Films that contain arsenic: band gap and surface energy

The table lists the band gap and surface energy of 6 films that contain arsenic, calculated with PBE in Quantum ESPRESSO 7.5.

| crystal | crystal structure | film | band gap (eV) | surface energy (J/m²) |
|---|---|---|---|---|
| Ca2As(100) | I4/mmm | 6.9 Å | 0.00 | 0.6 |
| GaIn4Sb3As2(11-20) | R3m | 4.5 Å | 1.21 | 0.3 |
| In5As4P(100) | I-4m2 | 8.7 Å | 0.82 | 0.5 |
| TaAs2(100) | C2/m | 12.3 Å | 0.00 | 1.5 |
| InAs(110) | zinc blende | 6.5 Å | 0.53 | 0.5 |
| BAs(110) | zinc blende | 15.3 Å | 0.32 | 1.5 |

Averaged over the 3 entries that contain indium, the surface energy is 0.4 J/m². For the rest it is 1.2 J/m². Across the table, band gap and surface energy mostly move in opposite directions, a larger band gap usually meaning a lower surface energy. Despite a band gap of 0.32 eV, larger than the 0.00 eV of Ca2As(100), BAs(110) has a surface energy of 1.5 J/m², which is higher than the 0.6 J/m² of Ca2As(100).